What the table holds is the volume per atom and formation energy of 12 crystals of space group P-43m, and every value comes from an MS2 calculation run in GPAW 26.7.0.

```
crystal   volume per atom (Å³)  formation energy (eV/atom)
AlGa3P4                 20.666                       −0.50
VCu3Se4                 21.233                       −0.44
Na3LiBr4                32.058                       −1.66
VCu3Te4                 24.426                       −0.23
In4SbAs3                29.670                       −0.18
AlIn3P4                 24.184                       −0.37
GaB3Sb4                 20.224                        0.35
VCu3S4                  19.350                       −0.56
GaB3P4                  13.729                       −0.25
Ga4SbAs3                24.318                       −0.27
Al3GaP4                 20.568                       −0.68
Ga4C                    15.875                        0.53
```

Nothing in the table has a formation energy above that of Ga4C, 0.53 eV/atom, or below that of Na3LiBr4, −1.66 eV/atom. Here the formation energy doesn't say much about the volume per atom, and the two don't line up in any clear way.